# Volumes per atom of crystals of space group C2/m

Calculated data: volumes per atom of 13 crystals of space group C2/m. Method: PBE. Program: the unnamed code. The mean atomic mass is given for reference. It follows directly from the formula.

```
crystal   volume per atom (Å³)  mean atomic mass (u)
Ba2Tl3C                   33.0                149.97
Sn2P                      25.0                 89.46
Sr                        55.0                 87.62
Hf2TaN4                   12.6                 84.85
Br                        45.0                 79.90
Fe3CoGe4                  13.9                 64.62
TiAsS3                    24.5                 43.79
Ca                        42.4                 40.08
YGaC2N2                   13.4                 35.11
ZnO5                      14.3                 24.23
B2P                       10.6                 17.53
SiC4                      13.2                 15.23
Li3H2                     10.2                  4.57
```

The volume per atom follows the mean atomic mass in most cases. A higher mean atomic mass tends to mean a larger volume per atom. Hf2TaN4 goes against this: its mean atomic mass is higher than that of Ca (84.85 u against 40.08 u), yet its volume per atom is smaller (12.6 Å³ against 42.4 Å³). The volume per atom of Sr is 55.0 Å³, the largest here. The volume per atom of Li3H2 is 10.2 Å³, the smallest here.